## Point defects in crystals that contain palladium, calculated maximum shift of a host atom and outward shift of the neighbours

Using VASP with PBEsol, we computed the maximum shift of a host atom and outward shift of the neighbours of 7 point defects in crystals that contain palladium. The table gives the values.

| crystal | crystal structure | defect | max. shift of a host atom (Å) | mean outward shift of neighbours (Å) |
|---|---|---|---|---|
| InPd5As | P4/mmm | Pd-on-As antisite, cell of 28 atoms | 0.1 | 0.082 |
| PdPt | P4/mmm | Pd-on-Pt antisite, −0.5% biaxial strain in the (001) plane, cell of 32 atoms | 0.0 | 0.001 |
| PdTe2 | Pa-3 | Te vacancy, cell of 23 atoms | 0.2 | 0.001 |
| Ni3PdRu4Si4 | Pm | Ru vacancy (site 1 of 4), cell of 23 atoms | 0.2 | −0.044 |
| NiPd | WC type | Pd vacancy, cell of 35 atoms | 0.1 | −0.058 |
| PdSb | NiAs type | Pd vacancy, cell of 31 atoms | 0.1 | −0.058 |
| PdBi | NiAs type | Pd-on-Bi antisite, cell of 32 atoms | 0.1 | −0.080 |

Sorting the crystals by maximum shift of a host atom did not bring the outward shift of the neighbours into any clear order.